**Effective electron mass, formation energy and effective hole mass of crystals that contain tungsten**

The 8 crystals that contain tungsten in the table come with their effective electron mass, formation energy and effective hole mass. These are PBEsol results from VASP 6.6.1. The mean atomic mass follows directly from each formula.

| crystal | structure | electron mass (mₑ) | formation energy (eV/atom) | hole mass (mₑ) | mean atomic mass (u) |
|---|---|---|---|---|---|
| AlInAg2W4O16 | P2 | 2.9 | −1.96 | 3.957 | 56.2 |
| HfWO5 | Pm | 0.6 | −2.70 | 2.155 | 63.2 |
| HfTiW2N4O4 | Cm | 0.5 | −1.71 | 1.779 | 59.5 |
| WSO6 | P42_12 | 1.0 | −1.23 | 0.720 | 39.0 |
| W3MoSe12 | P4 | 0.3 | −0.07 | 0.603 | 99.7 |
| WS3 | Cmce | 0.4 | −0.34 | 0.435 | 70.0 |
| Li2WSnS6 | R3 | 0.3 | −0.66 | 0.423 | 50.9 |
| Ba2CaWS6 | I4/m | 0.4 | −1.44 | 0.369 | 69.1 |

Where the effective electron mass is larger, the effective hole mass is usually larger too. Ba2CaWS6 and W3MoSe12 go against this tendency. Ba2CaWS6 has the larger effective electron mass (0.4 mₑ against 0.3 mₑ), but its effective hole mass is smaller (0.369 mₑ against 0.603 mₑ). The 4 crystals that contain oxygen have a mean effective hole mass of 2.153 mₑ. The others average 0.458 mₑ. The largest effective hole mass in the table belongs to AlInAg2W4O16, at 3.957 mₑ. The smallest belongs to Ba2CaWS6, at 0.369 mₑ.